### Calculated mean nearest-neighbour distance and band gap for crystals that contain oxygen

Below are 8 crystals that contain oxygen. For each, the mean nearest-neighbour distance and band gap are given. The values come from r2SCAN calculations in GPAW.

| crystal | mean nearest-neighbour distance (Å) | band gap (eV) |
|---|---|---|
| Hf2TiSnO8 (I-42m) | 1.98 | 2.7 |
| LaCrTeO6 (P-31c) | 1.99 | 2.5 |
| MgZn2O3 (P6_3mc) | 1.97 | 1.9 |
| SiGeO4 (Pnc2) | 1.78 | 4.1 |
| KNb4O5F (P4/mmm) | 2.17 | 0.0 |
| GeSn3O8 (Pmmm) | 1.99 | 1.5 |
| CaRu2PbO6 (I-42m) | 2.09 | 0.0 |
| CaHClO (P6_3mc) | 1.74 | 6.1 |

As a rule, the mean nearest-neighbour distance is smaller where the band gap is larger. The rule is not strict. Not every pair fits. For Hf2TiSnO8 the band gap is 2.7 eV and the mean nearest-neighbour distance is 1.98 Å. For MgZn2O3 they are 1.9 eV and 1.97 Å. The mean nearest-neighbour distance of Hf2TiSnO8 is larger, although its band gap is larger. KNb4O5F has the largest mean nearest-neighbour distance in the table, 2.17 Å. CaHClO has the smallest mean nearest-neighbour distance, 1.74 Å.